Calculations with AM05 in SIESTA gave the Debye temperature, shear modulus and band gap shown here. The table contains 16 crystals of four elements. The column with the mean atomic mass comes from the formula alone.

```
crystal             elastic Debye temperature (K)  mean atomic mass (u)  shear modulus (GPa)  band gap (eV)
Li2TaNbO6 (R3)                              533.6                 38.37                   76           3.38
Sr2TiSnO6 (Fm-3m)                           603.3                 43.78                  104           3.09
AlIn2Cu3O6 (C2/m)                           380.9                 45.27                   42           0.60
RbKCd2F6 (Fm-3m)                            295.3                 46.34                   23           3.17
ScIn2Cu3O6 (C2/m)                           340.5                 46.77                   33           1.07
Ba2NbAlO6 (Fm-3m)                           590.6                 49.05                  112           2.97
ZnCdSn2O6 (R3)                              370.1                 51.12                   45           1.08
Ba2TaAlO6 (Fm-3m)                           538.0                 57.86                  110           3.56
Ba2ScTaO6 (P4/mmm)                          525.0                 59.66                  104           0.98
Zn2CdHgS4 (Cm)                              241.8                 71.50                   22           1.03
AlGaIn2As4 (P-42m)                          288.9                 78.25                   33           0.25
CsRbCd2Br6 (Fm-3m)                          167.0                 92.26                   12           0.53
Ta2SbPS2 (Cm)                               273.3                 96.46                   41           0.00
NaLiHgTe2 (P-4m2)                           152.1                 97.14                   11           0.46
LiLaCdSb2 (Pmmm)                            230.1                100.36                   27           0.00
Ba6GeSnO2 (Fm-3m)                           233.0                104.73                   28           0.00
```

Among these crystals, the shear modulus is highest for Ba2NbAlO6 (112 GPa). It is lowest for NaLiHgTe2 (11 GPa). As a rule, a higher shear modulus comes with a higher Debye temperature. The trend is clear but not strict. Ta2SbPS2 and RbKCd2F6 form an exception. The shear modulus of Ta2SbPS2 is 41 GPa, against 23 GPa for RbKCd2F6. The Debye temperature of Ta2SbPS2 is 273.3 K, which is lower than the 295.3 K of RbKCd2F6. Another exception is the pair of LiLaCdSb2 and Zn2CdHgS4. LiLaCdSb2 has the higher shear modulus, with 27 GPa against 22 GPa. Yet the Debye temperature of LiLaCdSb2 is lower, with 230.1 K against 241.8 K.